We calculated the formation energy and minimum direct gap for 16 crystals that contain barium, using PBE in the unnamed code, and collected the results in the table that follows. Unlike the other columns, the mean atomic mass follows from the formula alone.

| crystal | formation energy (eV/atom) | mean atomic mass (u) | minimum direct gap (eV) |
|---|---|---|---|
| BaSrTi2O6 (R3m) | -3.116 | 41.7 | 2.4 |
| Ba2SrTi3O9 (P4mm) | -3.114 | 43.3 | 2.4 |
| Ba2SrTi3O9 (Cmmm) | -3.105 | 43.3 | 1.9 |
| BaCaZr2O6 (Cmmm) | -3.219 | 45.6 | 3.3 |
| Ba4CaZr5O15 (Cmmm) | -3.249 | 51.4 | 3.3 |
| Ba2SrZr3O9 (Pmm2) | -3.270 | 52.0 | 3.5 |
| BaTi2PbO6 (R3m) | -2.696 | 53.6 | 2.7 |
| BaZrO3 (I4/mcm) | -3.284 | 55.3 | 3.2 |
| Ba3HfTi2O9 (P4mm) | -3.159 | 55.3 | 2.1 |
| Ba2NaReO6 (Fm-3m) | -2.319 | 58.0 | 2.1 |
| Ba2HfTiO6 (Fm-3m) | -3.207 | 59.7 | 2.4 |
| BaCaHf2O6 (P4/mmm) | -3.245 | 63.0 | 3.7 |
| Ba2LuSbO6 (Fm-3m) | -2.646 | 66.7 | 3.3 |
| BaSrHf2O6 (P4/mmm) | -3.307 | 67.8 | 3.9 |
| Ba3Zr2S7 (I4/mmm) | -1.906 | 68.2 | 0.8 |
| BaCdSeO (Pm) | -1.526 | 86.2 | 0.4 |

On the whole, the larger the minimum direct gap, the lower the formation energy, as a rule rather than without fail. An exception is Ba2LuSbO6: its minimum direct gap is larger than that of Ba3HfTi2O9 (3.3 eV against 2.1 eV), yet its formation energy is higher (-2.646 eV/atom against -3.159 eV/atom). Comparing BaCaHf2O6 with BaZrO3 gives another case that breaks the pattern, since BaCaHf2O6 has the larger minimum direct gap, 3.7 eV compared with 3.2 eV, and yet its formation energy of -3.245 eV/atom is higher than the -3.284 eV/atom of BaZrO3. The 3 crystals that contain calcium have a mean minimum direct gap of 3.4 eV, while the others average 2.4 eV. If you run down the column, BaSrHf2O6 has the largest minimum direct gap at 3.9 eV, and BaCdSeO has the smallest at 0.4 eV.